**Calculated maximum zone-centre phonon frequency without LO shift and mean nearest-neighbour distance of crystals of four elements**

Using GFN1-xTB in tblite, we calculate the maximum zone-centre phonon frequency without LO shift and mean nearest-neighbour distance for each of 17 crystals of four elements. The table shows the values.

| crystal | structure | max. phonon at Γ, no LO shift (cm⁻¹) | mean nearest-neighbour distance (Å) |
|---|---|---|---|
| AlB5P3N3 | Amm2 | 1452 | 1.623 |
| Si4GeSnN8 | R3m | 747 | 1.882 |
| YAl2Ga5O12 | R3 | 623 | 1.912 |
| Si5Ge2SnC4 | P3m1 | 826 | 2.008 |
| Ti3MoCN3 | Amm2 | 552 | 2.057 |
| Si5Ge3PbC3 | P3m1 | 761 | 2.117 |
| Si3Ge3PbC | Pmm2 | 731 | 2.220 |
| Al6As3P2N | P31m | 459 | 2.223 |
| Al2In2P3N | Pmm2 | 450 | 2.259 |
| ZrSi3Ge3C | P3m1 | 847 | 2.272 |
| Al6GaAs6N | Cm | 495 | 2.286 |
| Al3Ga2As2P3 | Cm | 394 | 2.405 |
| AlGa5SbAs5 | Pm | 345 | 2.479 |
| Al3GaIn3As7 | R3m | 349 | 2.480 |
| AlGa3In2P6 | Cm | 342 | 2.486 |
| Ga2In3As4P | R3m | 361 | 2.514 |
| Ga2In2SbP3 | P3m1 | 361 | 2.520 |

- As a tendency, the table pairs a larger mean nearest-neighbour distance with a lower maximum zone-centre phonon frequency without LO shift.
- ZrSi3Ge3C and YAl2Ga5O12 go against this tendency. The mean nearest-neighbour distance of ZrSi3Ge3C is larger (2.272 Å against 1.912 Å), yet its maximum zone-centre phonon frequency without LO shift is higher (847 cm⁻¹ against 623 cm⁻¹).
- The tendency fails for Ga2In3As4P and AlGa5SbAs5 too. Here Ga2In3As4P reaches the larger mean nearest-neighbour distance (2.514 Å against 2.479 Å), and yet the maximum zone-centre phonon frequency without LO shift of Ga2In3As4P is higher than that of AlGa5SbAs5, at 361 cm⁻¹ compared with 345 cm⁻¹.
- The mean nearest-neighbour distance is largest for Ga2In2SbP3, at 2.520 Å, and smallest for AlB5P3N3, at 1.623 Å.